What follows is a table of 9 crystals of space group I422 that contain gold with their lattice parameter c and density. None of the values is measured. All were calculated at the MACE-MPA-0 level using MACE.

| crystal | c (Å) | density (g/cm³) |
|---|---|---|
| AuRhPb4 | 5.78 | 12.663 |
| AuRhBi4 | 6.00 | 12.348 |
| CoAuPb4 | 5.70 | 12.319 |
| NiAuPb4 | 5.65 | 12.217 |
| In4CuAu | 5.45 | 9.173 |
| Zr4CoAu | 5.36 | 8.571 |
| Al4CuAu | 5.12 | 6.235 |
| MnAl4Au | 5.26 | 6.152 |
| Na4MgAu | 5.47 | 2.984 |

The lattice parameter c and the density tend to move together. A larger lattice parameter c usually comes with a higher density, but not in every case. The tendency does not always hold. For Na4MgAu the lattice parameter c is 5.47 Å, for Zr4CoAu it is 5.36 Å. The density of Na4MgAu is 2.984 g/cm³, which is lower than the 8.571 g/cm³ of Zr4CoAu.